The table below lists mean nearest-neighbour distance, c-axis lattice thermal conductivity at 300 K and density for 9 crystals that contain aluminium, calculated with PET-OMat-S in UPET 0.3.1.

```
crystal             mean nearest-neighbour distance (Å)  c-axis lattice thermal conductivity at 300 K (W/(m K))  density (g/cm³)
Al2InSb2As (I-4m2)                               2.6442                                                    7.50            4.538
AlGa2Sb2P (P3m1)                                 2.5363                                                   13.68            4.519
Al3GaAs2P2 (P-4m2)                               2.4241                                                   33.63            3.393
Al5InP6 (P3m1)                                   2.3988                                                   13.52            2.774
Al2S3 (I4_1md)                                   2.2452                                                    7.45            2.031
MgAl2C2 (P-3m1)                                  2.1109                                                   14.24            2.944
InAlN2 (R3m)                                     1.9660                                                   67.30            5.322
ScAlGa2N4 (P-42m)                                1.9594                                                   49.30            4.548
Al3BN4 (P6_3mc)                                  1.7094                                                   81.36            3.273
```

Crystals with a larger mean nearest-neighbour distance tend to have a lower c-axis lattice thermal conductivity at 300 K, though not without exceptions. The tendency breaks for AlGa2Sb2P and Al2S3. Although the mean nearest-neighbour distance of AlGa2Sb2P (2.5363 Å) is larger than that of Al2S3 (2.2452 Å), the c-axis lattice thermal conductivity at 300 K of AlGa2Sb2P (13.68 W/(m K)) is higher than that of Al2S3 (7.45 W/(m K)). Caveat: the calculations say nothing about synthesis. Some of these crystals exist only on paper.